Listed are 7 crystals of space group I-4m2 with their volume per atom, band gap and basal-plane lattice thermal conductivity at 300 K, as calculated with r2SCAN in the unnamed code.

```json
[
  {"crystal": "GaIn2Sb3", "volume per atom (Å³)": 33.04, "band gap (eV)": 0.000, "basal-plane lattice thermal conductivity at 300 K (W/(m K))": 12.8},
  {"crystal": "Mg2Zn3SeS4", "volume per atom (Å³)": 21.39, "band gap (eV)": 2.962, "basal-plane lattice thermal conductivity at 300 K (W/(m K))": 16.4},
  {"crystal": "Al3Ga2Sb5", "volume per atom (Å³)": 29.23, "band gap (eV)": 0.979, "basal-plane lattice thermal conductivity at 300 K (W/(m K))": 41.5},
  {"crystal": "Al3Ga2As5", "volume per atom (Å³)": 22.84, "band gap (eV)": 1.620, "basal-plane lattice thermal conductivity at 300 K (W/(m K))": 44.7},
  {"crystal": "MgZn4Te5", "volume per atom (Å³)": 29.57, "band gap (eV)": 1.924, "basal-plane lattice thermal conductivity at 300 K (W/(m K))": 14.5},
  {"crystal": "Ga5In3Sb8", "volume per atom (Å³)": 31.24, "band gap (eV)": 0.000, "basal-plane lattice thermal conductivity at 300 K (W/(m K))": 14.2},
  {"crystal": "In2CuAsS2", "volume per atom (Å³)": 23.55, "band gap (eV)": 0.000, "basal-plane lattice thermal conductivity at 300 K (W/(m K))": 6.7}
]
```

Separating the 3 crystals that contain indium gives a mean band gap of 0.000 eV for them and 1.871 eV for the rest. In most cases, the basal-plane lattice thermal conductivity at 300 K increases as the band gap does. The trend does not hold for Mg2Zn3SeS4 and Al3Ga2As5. With 2.962 eV against 1.620 eV, the band gap of Mg2Zn3SeS4 is larger, while its basal-plane lattice thermal conductivity at 300 K, 16.4 W/(m K) against 44.7 W/(m K), is lower.